# Computed shear modulus and band gap of crystals that contain aluminium

For 12 crystals that contain aluminium, the following table gives the shear modulus and band gap. These values come from calculations with r2SCAN, carried out in VASP 6.6.1.

| crystal | structure | shear modulus (GPa) | band gap (eV) |
|---|---|---|---|
| AlCd2AgTe4 | I-42m | 16 | 1.38 |
| Al2InBi3 | P3m1 | 21 | 0.00 |
| InAlSb2 | I-42d | 27 | 1.01 |
| Al2Ag2SO3 | C2 | 28 | 1.31 |
| Al4Bi2SbP | P3m1 | 30 | 0.00 |
| Al3CuAs2Te2 | P-4m2 | 34 | 1.07 |
| AlGa2Sb3 | C222_1 | 34 | 0.85 |
| Al2InAs3 | Imm2 | 39 | 1.63 |
| AlIn2P3 | I-4m2 | 39 | 1.79 |
| TiNbAl2 | P4/mmm | 74 | 0.00 |
| Al4SeCN2 | I-42m | 96 | 0.86 |
| AlInO3 | cubic perovskite | 103 | 0.00 |

The shear modulus ranges from 16 GPa for AlCd2AgTe4 up to 103 GPa for AlInO3, so these two crystals mark the lowest and the highest shear modulus in the table. Comparing the shear modulus with the band gap across the table, we find no consistent pattern connecting them.